**Crystals that contain magnesium compared by Fermi velocities**

For 9 crystals that contain magnesium we tabulate the Fermi velocities. These are computed results, obtained with PBE+D3(BJ) using GPAW 26.7.0. Before these calculations, the structures were relaxed using PBEsol, which is not the method used for the values here. Bear in mind that the mean atomic mass is a property of the formula alone and not an output of the calculations.

```
crystal     structure  mean Fermi velocity (×10⁵ m/s)  mean atomic mass (u)
MgCuSe2           R3m                             3.6                 61.45
MgHgS2         P4/mmm                             5.7                 72.25
MgAgSb   half-Heusler                             7.3                 84.64
MgIn2Sb            Cm                             8.3                 93.93
Mg3Cd      Cu3Au type                            10.4                 46.33
MgHg2          I4/mmm                            10.5                141.83
MgGaCd          I-4m2                            11.2                 68.81
MgBC            P-6m2                            11.8                 15.71
MgGaIn          I-4m2                            12.3                 69.62
```

In this table there is no clear relation between the mean atomic mass and the Fermi velocity.